For this exercise we calculated the ionisation energy, band gap and electron affinity of 14 films that contain arsenic with r2SCAN, using GPAW, and collected the results in the table. Before the calculations, all structures were relaxed with a different method, PBE.

```
crystal              crystal structure                    film  ionisation energy (eV)  band gap (eV)  electron affinity (eV)
Cd2AsCl(11-20)                    P3m1                   4.5 Å                   5.700          2.072                     3.6
Al3Ga2As2P3(100)                  Imm2                   7.9 Å                   5.738          1.637                     4.1
Al3Ga2As3P2(100)                  Imm2                   8.0 Å                   5.647          1.543                     4.1
In2SbAs(11-20)                     R3m                   4.5 Å                   5.186          1.516                     3.7
AlAs(110)                  zinc blende                  16.2 Å                   5.625          1.357                     4.3
LiGaAsI(11-20)                     R3m                  10.4 Å                   5.218          1.319                     3.9
In3AsP2(100)                     I-4m2                   8.5 Å                   5.324          1.317                     4.0
AlGa5As6(010)                       Cm                  18.3 Å                   5.272          1.211                     4.1
GaAs(110)                  zinc blende                  16.3 Å                   5.186          1.126                     4.1
Al5Ga5In5As9P6(010)                  –  10 Å, P at the surface                   5.357          1.108                     4.2
In4SbAsP2(010)                      Cm                   6.6 Å                   5.183          0.756                     4.4
AlGaAsN(11-20)                    P3m1                   7.2 Å                   5.248          0.752                     4.5
CdSiAs2(11-20)                       –  8 Å, As at the surface                   5.090          0.518                     4.6
BaRu2As2(101)                   I4/mmm                   4.0 Å                   4.326          0.180                     4.1
```

Crystals with a higher ionisation energy mostly have a larger band gap as well, although this is a tendency rather than a strict rule. A counterexample is found in Al5Ga5In5As9P6(010) and In2SbAs(11-20): 5.357 eV against 5.186 eV in ionisation energy, so Al5Ga5In5As9P6(010) has the higher ionisation energy, but 1.108 eV against 1.516 eV in band gap, so its band gap is smaller.